**Computed density of states near the Fermi level and volume per atom of crystals of four elements**

For 16 crystals of four elements, the density of states near the Fermi level and volume per atom were computed at the PBEsol level with SIESTA. The values are given in the table.

| crystal | DOS within 0.2 eV of the Fermi level (states/eV per atom) | volume per atom (Å³) |
|---|---|---|
| Al2In2BiAs3 (R3m) | 0.106 | 28.014 |
| CdAu2GeTe4 (I-42m) | 0.148 | 31.971 |
| Sr2LaTaP4 (C2/m) | 0.208 | 23.641 |
| Si3Ge4Pb2C (R3m) | 0.227 | 22.849 |
| Si4Ge4PbC (R3m) | 0.236 | 20.722 |
| ZrHfCN (R3m) | 0.239 | 12.109 |
| Ni3Pd3Si2Ge (P-6) | 0.250 | 12.652 |
| HfTa2MoC4 (R3m) | 0.316 | 11.074 |
| Ta2Nb3CN4 (Cm) | 0.323 | 10.801 |
| Hf2CoRu2Si4 (Imm2) | 0.429 | 15.416 |
| InAuPdSn (P3m1) | 0.506 | 21.123 |
| NbWCN (Pm) | 0.511 | 11.459 |
| Mg2MoC2F (P-6m2) | 0.553 | 12.294 |
| LaRu2SbO6 (R3) | 0.587 | 11.915 |
| LaTaCoAu (Amm2) | 0.852 | 20.019 |
| TiMoCN (P3m1) | 0.860 | 10.073 |

The density of states near the Fermi level ranged from 0.106 states/eV per atom for Al2In2BiAs3 to 0.860 states/eV per atom for TiMoCN. A larger volume per atom was, as a rule, accompanied by a lower density of states near the Fermi level. The tendency did not hold for LaTaCoAu compared with HfTa2MoC4: with a larger volume per atom (20.019 Å³ against 11.074 Å³), LaTaCoAu had a higher density of states near the Fermi level, 0.852 states/eV per atom against 0.316 states/eV per atom.

Calculations of this kind did not establish whether all of these crystals can be made, and some exist only on paper.